### Crystals of three elements compared by refractive index and Young's modulus

Using the unnamed code at the PBEsol level, we computed the refractive index and Young's modulus of 6 crystals of three elements. The table collects these results. Unlike the other values, the mean atomic mass needs no calculation beyond the formula.

| crystal | long-wavelength refractive index | mean atomic mass (u) | Young's modulus (GPa) |
|---|---|---|---|
| MgSn2Br6 (P-31m) | 2.3 | 82.3 | 29 |
| ZrHfO4 (I4_1/a) | 2.3 | 55.6 | 191 |
| GaAlN2 (P3m1) | 2.3 | 31.2 | 283 |
| LuTaO4 (Cmc2_1) | 2.2 | 70.0 | 162 |
| Cs4Br3Cl (Im-3m) | 1.8 | 100.9 | 24 |
| Na3ClF2 (C2/m) | 1.5 | 23.7 | 39 |

Crystals with a higher Young's modulus mostly have a lower mean atomic mass, although this is a tendency rather than a strict rule. The tendency does not hold for ZrHfO4 and Na3ClF2. The Young's modulus of ZrHfO4 is higher, 191 GPa against 39 GPa, but its mean atomic mass, 55.6 u, is higher than that of Na3ClF2, 23.7 u. The Young's modulus is highest for GaAlN2, at 283 GPa, and lowest for Cs4Br3Cl, at 24 GPa.